Table of calculated defect formation energy and maximum shift of a host atom: fluorine interstitials

The table collects the calculated defect formation energy and maximum shift of a host atom of 11 fluorine interstitials, obtained with PET-MAD-S 1.6 as implemented in UPET 0.3.1.

| crystal | crystal structure | defect | defect formation energy (eV) | max. shift of a host atom (Å) |
|---|---|---|---|---|
| Sn4SeS7 | R3m | F interstitial, cell of 25 atoms | -1.5 | 0.8 |
| MoB4 | Immm | F interstitial, cell of 26 atoms | 1.9 | 0.8 |
| LiPtF6 | R-3 | F interstitial, cell of 33 atoms | 1.5 | 0.4 |
| Si3Ge | R3m | F interstitial, cell of 33 atoms | -1.9 | 0.3 |
| HgCdSe2 | P-4m2 | F interstitial, cell of 33 atoms | -2.1 | 0.3 |
| MoSiC2 | P-4m2 | F interstitial, +1% biaxial strain in the (001) plane, cell of 33 atoms | -0.7 | 0.2 |
| Si4Ge5Sn | I-4m2 | F interstitial, cell of 31 atoms | -2.0 | 0.1 |
| GaAs | I-4m2 | F interstitial, +1% biaxial strain in the (001) plane, cell of 33 atoms | -1.4 | 0.1 |
| Ge5Sn3 | R3m | F interstitial, cell of 33 atoms | -2.2 | 0.1 |
| GeSn | zinc blende | F interstitial, cell of 33 atoms | -2.1 | 0.0 |
| SiGe7 | P3m1 | F interstitial, cell of 33 atoms | -2.2 | 0.0 |

In most cases, the defect formation energy is higher where the maximum shift of a host atom is larger. Counter to the trend, the F interstitial in HgCdSe2 shows a defect formation energy of -2.1 eV, which is lower than the -1.4 eV found for the F interstitial in GaAs, even though the F interstitial in HgCdSe2 has the larger maximum shift of a host atom (0.3 Å against 0.1 Å).

In the comparison of the F interstitial in Sn4SeS7 with the F interstitial in MoSiC2, a similar deviation is observed. The larger maximum shift of a host atom is found for the F interstitial in Sn4SeS7, with 0.8 Å against 0.2 Å, while the defect formation energy of the F interstitial in Sn4SeS7, -1.5 eV, is lower than the -0.7 eV calculated for the F interstitial in MoSiC2. Averaged over the 5 crystals that contain germanium, the defect formation energy is -2.1 eV. For the other crystals, the average is -0.4 eV.